Crystals of two elements, calculated density and volume per atom

Calculated density and volume per atom for 12 crystals of two elements. Method LDA, program VASP 6.6.1. Mean atomic mass is not a calculated result. It follows from the formula.

\begin{tabular}{lrrr}
\hline
crystal & mean atomic mass (u) & density (g/cm³) & volume per atom (Å³) \\
\hline
LuCd (CsCl type) & 143.7 & 10.53 & 22.67 \\
RhBi (NiAs type) & 155.9 & 12.82 & 20.20 \\
YSi2 (P6/mmm) & 48.4 & 4.43 & 18.14 \\
AgAu (WC type) & 152.4 & 15.48 & 16.35 \\
NbSi (CsCl type) & 60.5 & 6.68 & 15.04 \\
TiS (WC type) & 40.0 & 4.74 & 13.99 \\
Tc3Ge (Fm-3m) & 90.9 & 10.99 & 13.73 \\
Rh3Ir (Cu3Au type) & 125.2 & 15.50 & 13.42 \\
CO2 (rutile) & 14.7 & 2.07 & 11.75 \\
HfO2 (Pca2\_1) & 70.2 & 10.97 & 10.62 \\
SiB2 (P6\_3/mmc) & 16.6 & 3.05 & 9.01 \\
TiO2 (P6/mmm) & 26.6 & 5.33 & 8.30 \\
\hline
\end{tabular}

Crystals with a higher density mostly have a higher mean atomic mass as well. Tc3Ge vs LuCd: the density of Tc3Ge is higher (10.99 g/cm³ vs 10.53 g/cm³), its mean atomic mass lower (90.9 u vs 143.7 u). Contrary to the trend. Density of LuCd is below that of Tc3Ge while its atoms are heavier. Explanation: more volume per atom, 22.67 Å³ for LuCd and 13.73 Å³ for Tc3Ge. Of all entries, Rh3Ir has the highest density and CO2 the lowest (15.50 g/cm³ and 2.07 g/cm³). Mean density: 4.72 g/cm³ for the 3 crystals that contain silicon, 9.83 g/cm³ for the others.

Expect densities slightly above measured values, since LDA usually gives slightly smaller volumes.